# Crystals that contain iron: formation energy and degree of spin polarisation near the Fermi level

Listed below are 13 crystals that contain iron together with their formation energy and degree of spin polarisation near the Fermi level. All values were calculated with PBEsol using SIESTA.

| crystal | formation energy (eV/atom) | degree of spin polarisation (%) |
|---|---|---|
| Fe7Pt (Cmmm) | 0.0480 | 10 |
| Nb2CrFe (P4/mmm) | -0.0215 | 10 |
| Cr3Fe3Sn2 (Amm2) | 0.2090 | 12 |
| Ba2FeHgO4 (P4/mmm) | -2.0171 | 29 |
| MnFeB (Ima2) | -0.4143 | 30 |
| Fe5Ni3 (C2) | 0.0129 | 35 |
| MnFeNi6 (P4/mmm) | -0.1035 | 37 |
| Fe2Pd3Pt3 (P4mm) | -0.1446 | 39 |
| BiFeO3 (cubic perovskite) | -1.2527 | 58 |
| FeCoNi (Amm2) | 0.0288 | 59 |
| Fe5Co2NiPd2 (Amm2) | 0.0293 | 64 |
| FeCoPt (Imm2) | -0.0712 | 65 |
| SrFePb2S6 (I-42m) | -0.3291 | 77 |

Between degree of spin polarisation near the Fermi level and formation energy, no clear connection can be made out for these crystals. Of all crystals in the table, Ba2FeHgO4 has the lowest formation energy (-2.0171 eV/atom) and Cr3Fe3Sn2 the highest (0.2090 eV/atom). Whether every one of these crystals can actually be made is not shown by such calculations, and some are known only on paper.